This log entry collects the band gaps of 9 crystals that contain arsenic, calculated at the G0W0@PBE level in ABINIT 10.8.3. Structures were relaxed beforehand with PBEsol. The column for mean atomic mass is fixed by each formula and was not calculated. Calculations of this type leave open whether all these crystals can be made, and a number of them exist only on paper.

| crystal | structure | mean atomic mass (u) | band gap (eV) |
|---|---|---|---|
| CaMgAsBr | Pmm2 | 54.80 | 1.98 |
| AlGaAsP | Pmm2 | 50.65 | 1.76 |
| Al2GaAs2P | P3m1 | 50.75 | 1.73 |
| BAs | wurtzite | 42.87 | 1.72 |
| TiCoAs | half-Heusler | 60.57 | 1.53 |
| Al2SbAs | P-4m2 | 62.66 | 1.21 |
| CsSr2AsCl2 | P-6m2 | 75.66 | 1.07 |
| AlGaSbAs | P3m1 | 73.35 | 0.73 |
| LaZnAgAs2 | P3m1 | 92.40 | 0.25 |

Of all entries, CaMgAsBr comes out with the largest band gap (1.98 eV) and LaZnAgAs2 with the smallest band gap (0.25 eV). Crystals with a higher mean atomic mass tend to have a smaller band gap, though not in every case. Compared with BAs, CaMgAsBr has a higher mean atomic mass, 54.80 u against 42.87 u, and nevertheless a larger band gap, 1.98 eV against 1.72 eV.